Calculated values of formation energy and mean nearest-neighbour distance follow for 13 crystals that contain tin. Method: MACE-MPA-0. Program: MACE 0.3.16. The calculations do not give the mean atomic mass. The formula fixes it.

```json
[
  {"crystal": "BaSn3", "structure": "P6_3/mmc", "mean atomic mass (u)": 123.37, "formation energy (eV/atom)": -0.467, "mean nearest-neighbour distance (Å)": 3.226},
  {"crystal": "Zr3Mn3Sn2", "structure": "P-6m2", "mean atomic mass (u)": 84.49, "formation energy (eV/atom)": -0.046, "mean nearest-neighbour distance (Å)": 2.905},
  {"crystal": "Ag2Au3Pd4Sn3", "structure": "P-3m1", "mean atomic mass (u)": 132.37, "formation energy (eV/atom)": -0.270, "mean nearest-neighbour distance (Å)": 2.803},
  {"crystal": "Sn2TeS", "structure": "Pm", "mean atomic mass (u)": 99.27, "formation energy (eV/atom)": -0.340, "mean nearest-neighbour distance (Å)": 2.762},
  {"crystal": "CuPtSn2", "structure": "Pnnm", "mean atomic mass (u)": 124.01, "formation energy (eV/atom)": -0.339, "mean nearest-neighbour distance (Å)": 2.675},
  {"crystal": "Ti2NiSn", "structure": "Ama2", "mean atomic mass (u)": 68.28, "formation energy (eV/atom)": -0.286, "mean nearest-neighbour distance (Å)": 2.628},
  {"crystal": "SnPb2S4", "structure": "Ama2", "mean atomic mass (u)": 94.48, "formation energy (eV/atom)": -0.450, "mean nearest-neighbour distance (Å)": 2.564},
  {"crystal": "Mg2ZnSnO4", "structure": "P4/mmm", "mean atomic mass (u)": 37.09, "formation energy (eV/atom)": -1.787, "mean nearest-neighbour distance (Å)": 2.257},
  {"crystal": "Ti3SnPb2O9", "structure": "P4/mmm", "mean atomic mass (u)": 54.71, "formation energy (eV/atom)": -2.406, "mean nearest-neighbour distance (Å)": 2.143},
  {"crystal": "ZnSnO2", "structure": "R3m", "mean atomic mass (u)": 54.02, "formation energy (eV/atom)": -1.254, "mean nearest-neighbour distance (Å)": 2.090},
  {"crystal": "HfSnO4", "structure": "P2/c", "mean atomic mass (u)": 60.20, "formation energy (eV/atom)": -2.742, "mean nearest-neighbour distance (Å)": 2.058},
  {"crystal": "Zn2SiSnO6", "structure": "R-3", "mean atomic mass (u)": 37.35, "formation energy (eV/atom)": -1.883, "mean nearest-neighbour distance (Å)": 1.946},
  {"crystal": "Si2SnCO8", "structure": "Cmmm", "mean atomic mass (u)": 26.24, "formation energy (eV/atom)": -1.466, "mean nearest-neighbour distance (Å)": 1.695}
]
```

- Zr3Mn3Sn2 has the highest formation energy in the table, at -0.046 eV/atom. HfSnO4 has the lowest, at -2.742 eV/atom.
- Sorting by mean nearest-neighbour distance roughly sorts by formation energy too. A larger mean nearest-neighbour distance mostly means a higher formation energy.
- An exception: BaSn3 has a larger mean nearest-neighbour distance than Ti2NiSn (3.226 Å, 2.628 Å), but a lower formation energy (-0.467 eV/atom, -0.286 eV/atom).
- A similar mean nearest-neighbour distance does not mean a similar formation energy. ZnSnO2 and HfSnO4 show 2.090 Å and 2.058 Å, but -1.254 eV/atom and -2.742 eV/atom.
- Grouped by whether they contain oxygen: mean formation energy is -1.923 eV/atom for the 6 that do and -0.314 eV/atom for those that do not.